I have now computed longitudinal speed of sound, mean nearest-neighbour distance, Fermi velocity and Poisson's ratio for 7 crystals of three elements with LDA, running VASP 6.6.1, and the results are collected in the following table.

| crystal | structure | longitudinal speed of sound (km/s) | mean nearest-neighbour distance (Å) | mean Fermi velocity (×10⁵ m/s) | Poisson's ratio |
|---|---|---|---|---|---|
| AlCuAg | half-Heusler | 4.3 | 2.499 | 11.652 | 0.45 |
| TiTaSi2 | Pmmm | 5.8 | 2.565 | 5.303 | 0.31 |
| AlOs2Mo | Heusler | 5.7 | 2.632 | 3.639 | 0.33 |
| HfTi2Fe | P4/mmm | 5.0 | 2.618 | 2.999 | 0.33 |
| Mn2FeNi | P4/mmm | 7.7 | 2.391 | 2.705 | 0.27 |
| MgPtSb | half-Heusler | 4.1 | 2.700 | 8.167 | 0.34 |
| TiInN2 | P4/mmm | 7.2 | 2.188 | 4.484 | 0.29 |

The Poisson's ratio ranges from 0.27 for Mn2FeNi to 0.45 for AlCuAg. On the whole, a lower Poisson's ratio is mostly found in the crystals whose longitudinal speed of sound is higher. The trend fails for AlCuAg and MgPtSb. AlCuAg leads in longitudinal speed of sound, 4.3 km/s to 4.1 km/s, and yet its Poisson's ratio of 0.45 is higher than the 0.34 of MgPtSb.